The table below lists the density of states near the Fermi level and formation energy of 9 crystals that contain platinum, all of which were calculated with rMS-RPBEl in VASP 6.6.1.

| crystal | DOS within 0.2 eV of the Fermi level (states/eV per atom) | formation energy (eV/atom) |
|---|---|---|
| Zr3Al3Cu2Pt (P-62m) | 0.50 | -0.70 |
| Ag3Pt (I4/mmm) | 0.30 | 0.04 |
| Pt3Mo (I4/mmm) | 0.74 | -0.32 |
| Cu2Pt (cubic Laves) | 0.34 | -0.03 |
| Ti3Co4Pt (R-3m) | 0.72 | -0.46 |
| PtRh3 (I4/mmm) | 1.38 | -0.03 |
| TiAlPt2 (P4/mmm) | 0.63 | -1.04 |
| Pt3W (I4/mmm) | 0.68 | -0.29 |
| TaPt (P4/mmm) | 0.53 | -0.71 |

Of all the crystals listed, Ag3Pt shows the highest formation energy (0.04 eV/atom) and TiAlPt2 the lowest (-1.04 eV/atom). In the present set, the density of states near the Fermi level varies without any clear dependence on the formation energy.